Bulk modulus, longitudinal speed of sound, shear modulus and lattice parameter a for a set of crystals of the Cu3Au type

The table below gives the bulk modulus, longitudinal speed of sound, shear modulus and lattice parameter a of 14 crystals of the Cu3Au type, calculated with PET-OMat-S in UPET 0.3.1.

```
crystal	bulk modulus (GPa)	longitudinal speed of sound (km/s)	shear modulus (GPa)	a (Å)
YTl3	45	2.498	17	4.78
CoPt3	215	4.200	81	3.88
ZrRu3	211	5.486	80	3.96
NiMo3	219	5.309	46	3.87
AlPt3	217	4.362	78	3.92
CaAg3	54	3.039	8	4.41
HfRh3	218	5.220	107	3.94
Cd3Mo	115	4.468	55	4.24
FeAu3	131	3.039	12	4.07
Mg3Bi	36	3.117	8	4.63
Th3Na	44	2.816	22	5.04
Al3Cu	106	5.956	27	3.92
YIn3	50	3.228	18	4.66
AlCu3	120	5.003	46	3.68
```

- The longitudinal speed of sound and the lattice parameter a tend to move in opposite directions: crystals with a higher longitudinal speed of sound mostly show a smaller lattice parameter a.
- This does not hold for ZrRu3 and CoPt3. The longitudinal speed of sound of ZrRu3 is higher, at 5.486 km/s against 4.200 km/s, but its lattice parameter a is larger, at 3.96 Å against 3.88 Å.
- Taking separately the 3 crystals that contain aluminium, I find a mean longitudinal speed of sound of 5.107 km/s, compared with 3.856 km/s for the other crystals.
- In the table, Al3Cu has the highest longitudinal speed of sound and YTl3 the lowest longitudinal speed of sound, with values of 5.956 km/s and 2.498 km/s respectively.